## Crystals of space group P3m1: mean nearest-neighbour distance, elastic constant C11 and estimated Vickers hardness

We calculated the mean nearest-neighbour distance, elastic constant C11 and estimated Vickers hardness of 19 crystals of space group P3m1 with LDA, using CP2K. The table shows the results.

\begin{tabular}{lrrr}
\hline
crystal & mean nearest-neighbour distance (Å) & C11 (GPa) & estimated Vickers hardness (GPa) \\
\hline
InAlSb2 & 2.683 & 89 & 4.0 \\
In3SbP2 & 2.570 & 100 & 4.1 \\
Al2InSbAs2 & 2.526 & 104 & 4.7 \\
Al4Sb3As & 2.563 & 108 & 5.0 \\
AlGa2Sb3 & 2.626 & 107 & 5.1 \\
Al3Sb2As & 2.539 & 113 & 5.3 \\
AlInAsP & 2.418 & 122 & 5.4 \\
AlIn2P3 & 2.433 & 134 & 5.7 \\
Al3Ga3SbAs5 & 2.448 & 130 & 6.1 \\
GaInP2 & 2.404 & 135 & 6.3 \\
GaAlAs2 & 2.433 & 138 & 6.5 \\
Al2GaAs2P & 2.393 & 149 & 6.9 \\
Si3Sn & 2.395 & 146 & 7.3 \\
Si3Ge2Sn & 2.396 & 155 & 8.1 \\
Ge3C & 2.105 & 169 & 9.2 \\
SiGe & 2.358 & 175 & 9.4 \\
Si5C & 2.105 & 175 & 9.7 \\
GaBP2 & 2.062 & 228 & 13.0 \\
B3SbAsP & 2.020 & 308 & 18.5 \\
\hline
\end{tabular}

The elastic constant C11 of B3SbAsP, 308 GPa, is the highest value in the table, and that of InAlSb2, 89 GPa, is the lowest. The estimated Vickers hardness and the elastic constant C11 tend to rise together: a higher estimated Vickers hardness usually goes with a higher elastic constant C11.

AlGa2Sb3 goes against this tendency: its estimated Vickers hardness is higher than that of Al4Sb3As (5.1 GPa against 5.0 GPa), yet its elastic constant C11 is lower (107 GPa against 108 GPa). On average, the elastic constant C11 is 119 GPa for the 10 crystals that contain aluminium and 177 GPa for the rest.